**Crystals of space group C222 and their lattice parameter b and density**

We consider 7 crystals of space group C222. Their lattice parameter b and density were calculated with SIESTA at the PBE+U level and are listed below.

| crystal | b (Å) | density (g/cm³) |
|---|---|---|
| ZrHf3O8 | 10.6757 | 7.256 |
| ZrHf2TiO8 | 10.4593 | 6.237 |
| Ti2SnO6 | 10.3029 | 2.636 |
| ZrTi3O8 | 10.0193 | 3.940 |
| Ti2GeO6 | 9.7969 | 2.484 |
| TiSi2O6 | 9.0659 | 2.280 |
| Ti2CO6 | 8.8232 | 2.384 |

ZrHf3O8 shows the highest density in the table (7.256 g/cm³), while the lowest belongs to TiSi2O6 (2.280 g/cm³). In general, a higher density goes together with a larger lattice parameter b. Compare ZrTi3O8 with Ti2SnO6. The density is higher for ZrTi3O8 (3.940 g/cm³, against 2.636 g/cm³), while the lattice parameter b of ZrTi3O8 is smaller (10.0193 Å, against 10.3029 Å). For the 3 crystals that contain zirconium, the density averages 5.811 g/cm³, against 2.446 g/cm³ for the other crystals.